Calculated density and band gap are given here for 8 crystals of space group Cmmm. The method is r2SCAN, and the program is VASP 6.6.1.

```json
[
  {"crystal": "AgRe", "density (g/cm³)": 15.43, "band gap (eV)": 0.0},
  {"crystal": "AgPd3", "density (g/cm³)": 11.45, "band gap (eV)": 0.0},
  {"crystal": "WMoSi2Ge2", "density (g/cm³)": 9.36, "band gap (eV)": 0.0},
  {"crystal": "HfNb7N8", "density (g/cm³)": 8.99, "band gap (eV)": 0.0},
  {"crystal": "ZrHf2VO8", "density (g/cm³)": 7.32, "band gap (eV)": 0.5},
  {"crystal": "ZrHfTi2O8", "density (g/cm³)": 5.92, "band gap (eV)": 2.5},
  {"crystal": "TiSiGe2O8", "density (g/cm³)": 5.24, "band gap (eV)": 2.2},
  {"crystal": "CsScI4", "density (g/cm³)": 3.73, "band gap (eV)": 2.0}
]
```

Crystals that contain oxygen number 3. Their band gap averages 1.7 eV. The rest average 0.4 eV. In most pairs of crystals, the one with the higher density has the smaller band gap. One exception is ZrHfTi2O8. Its density of 5.92 g/cm³ exceeds the 3.73 g/cm³ of CsScI4. Its band gap, 2.5 eV, is nevertheless larger than the 2.0 eV of CsScI4.